The table lists the substitution energy, distance to the site's neighbours and change in volume per atom of 14 lead-doped crystals that contain carbon, all calculated with PET-OMAD-S in UPET.

```
crystal     crystal structure                                                             defect  substitution energy (eV)  mean distance to neighbours (Å)  change in volume (%)
Al3InC3                 P-6m2                                         Pb-doped, cell of 28 atoms                      0.51                           2.1647                 0.382
TiNbCN                 P4/mmm                                         Pb-doped, cell of 32 atoms                      7.63                           2.2655                 2.562
TiMoC2                   R-3m                                         Pb-doped, cell of 28 atoms                      6.06                           2.3027                 3.448
Ta3NbC4                  Cmmm                                         Pb-doped, cell of 32 atoms                      7.44                           2.3279                 2.231
TaNb2C3                  Immm  Pb-doped, +2% biaxial strain in the (001) plane, cell of 30 atoms                      7.18                           2.3435                 1.274
Hf2Ti6CN7              I4/mmm                                         Pb-doped, cell of 32 atoms                      8.25                           2.3470                 4.329
Hf2Ta2NbC5                R3m                                         Pb-doped, cell of 30 atoms                      7.55                           2.3572                 2.549
ScTaC2                   R-3m                                         Pb-doped, cell of 28 atoms                      7.69                           2.3717                 2.633
TaNbCN                   Pmm2                                         Pb-doped, cell of 32 atoms                      5.64                           2.4732                 2.528
TaNbC2                  P-6m2                                         Pb-doped, cell of 36 atoms                      4.83                           2.5103                 2.104
Zr2SeC                   R-3m                                         Pb-doped, cell of 28 atoms                      4.71                           2.5203                 2.546
Cu3HgC                   R-3m                                         Pb-doped, cell of 35 atoms                      0.49                           2.9028                 1.370
Ti3AlC                  Pm-3m                                         Pb-doped, cell of 40 atoms                      0.34                           2.9959                 0.750
Nb2AlC               P6_3/mmc                                         Pb-doped, cell of 32 atoms                      1.03                           3.0215                 1.601
```

The table shows a tendency for the change in volume per atom to rise along with the substitution energy. Compare Pb-doped TaNb2C3 and Pb-doped Zr2SeC: the substitution energy is 7.18 eV for Pb-doped TaNb2C3 and 4.71 eV for Pb-doped Zr2SeC, while the change in volume per atom is 1.274 % and 2.546 %. Against the tendency, the change in volume per atom of Pb-doped TaNb2C3 is smaller. At the top of the substitution energy range stands Pb-doped Hf2Ti6CN7 with 8.25 eV. At the bottom stands Pb-doped Ti3AlC with 0.34 eV. Crystals that contain aluminium (3 in the table) reach a mean substitution energy of 0.63 eV, compared with 6.13 eV for the rest. Each defect is neutral, and its energy assumes atoms are exchanged with the pure elements.